Crystals that contain zirconium: density, minimum direct gap and volume per atom

This table gives the density, minimum direct gap and volume per atom of 10 crystals that contain zirconium. The figures were calculated, using PBE+rVV10L within VASP 6.6.1. The mean atomic mass is simply read off from the formula of each crystal, not obtained from the calculations.

```
crystal            structure  density (g/cm³)  mean atomic mass (u)  minimum direct gap (eV)  volume per atom (Å³)
ZrSe2              CdI2 type             5.39                 83.06                      1.1                 25.59
ZrCdBr2O2               P4mm             5.58                 65.91                      1.4                 19.61
ZrTiPb2O6             P4/mmm             8.03                 64.95                      1.6                 13.44
SrZrBr2O2               P4mm             4.91                 61.77                      2.1                 20.89
ZrPbBr2O2               P4mm             6.48                 81.70                      2.2                 20.94
Zr3GeO8                 C2/m             5.41                 39.52                      2.2                 12.13
PbZrO3      cubic perovskite             7.92                 69.28                      2.4                 14.53
ZrO2                  P2_1/c             5.73                 41.07                      3.6                 11.91
ZrHfO4                 P-4m2             8.21                 55.62                      4.3                 11.25
ZrHfSiGeO8             I-4m2             6.04                 41.54                      4.7                 11.43
```

For the minimum direct gap, the extremes are ZrHfSiGeO8 (4.7 eV) and ZrSe2 (1.1 eV), the former being the largest and the latter the smallest. As a general trend, a crystal with a larger minimum direct gap tends to have a smaller volume per atom. Compare ZrPbBr2O2 with ZrTiPb2O6. The minimum direct gap is 2.2 eV for ZrPbBr2O2 and 1.6 eV for ZrTiPb2O6, so ZrPbBr2O2 has the larger minimum direct gap, but its volume per atom is larger: 20.94 Å³ against 13.44 Å³.